The table lists the change in volume per atom, substitution energy and distance to the site's neighbours of 16 point defects in crystals that contain tellurium, calculated with PBEsol in GPAW 26.7.0.

| crystal | crystal structure | defect | change in volume (%) | substitution energy (eV) | mean distance to neighbours (Å) |
|---|---|---|---|---|---|
| SnTe2 | Pa-3 | As-doped, cell of 24 atoms | -2.90 | 0.00 | 2.78 |
| SnTe | rock salt | P-doped, cell of 32 atoms | -2.49 | 0.86 | 2.88 |
| Ge2SnTe2Se | P3m1 | As-doped, cell of 24 atoms | -1.74 | 0.80 | 2.83 |
| Ge4SnTe4Se | Cm | Sb-doped, cell of 30 atoms | -1.47 | 0.63 | 2.86 |
| MgCd4Te2Se3 | Cm | Li-doped, cell of 30 atoms | -1.38 | -0.19 | 2.58 |
| TaTeF2 | P4/mmm | As-doped, cell of 32 atoms | -0.99 | 0.27 | 2.46 |
| ZnTe | zinc blende | Sb-doped, cell of 32 atoms | -0.32 | 1.39 | 2.56 |
| Cd5HgTe3S3 | P3m1 | Sb-doped, cell of 36 atoms | -0.22 | 1.44 | 2.73 |
| Cd4TeSeS2 | P3m1 | Ga-doped, cell of 32 atoms | -0.20 | 0.62 | 2.47 |
| Mg2Cd4Te3Se3 | P3m1 | Ga-doped, cell of 36 atoms | -0.14 | 0.85 | 2.63 |
| AlAgTe2 | R-3m | Bi-doped, cell of 28 atoms | 0.43 | 1.11 | 2.93 |
| CdPbTeSe | R3m | Sb-doped, cell of 28 atoms | 0.74 | 1.29 | 3.03 |
| Ge4Te2SeS | Pm | Bi-doped, cell of 32 atoms | 0.89 | 1.15 | 2.94 |
| CdHg2Te2Se | P3m1 | Sb-doped, cell of 24 atoms | 0.98 | 1.03 | 2.73 |
| Zn6Be2TeSeS6 | Pm | Bi-doped, cell of 32 atoms | 2.83 | 3.51 | 2.57 |
| Zn2TeSe | R3m | In-doped, cell of 28 atoms | 3.01 | 1.41 | 2.74 |

The substitution energy ranges from -0.19 eV for Li-doped MgCd4Te2Se3 to 3.51 eV for Bi-doped Zn6Be2TeSeS6. A larger change in volume per atom tends to go with a higher substitution energy, although not in every case.

Sb-doped CdHg2Te2Se has a larger change in volume per atom than Sb-doped Cd5HgTe3S3 (0.98 % against -0.22 %), yet its substitution energy is lower, at 1.03 eV against 1.44 eV. The mean substitution energy is 2.10 eV for the 3 crystals that contain zinc and 0.76 eV for all other crystals in the table.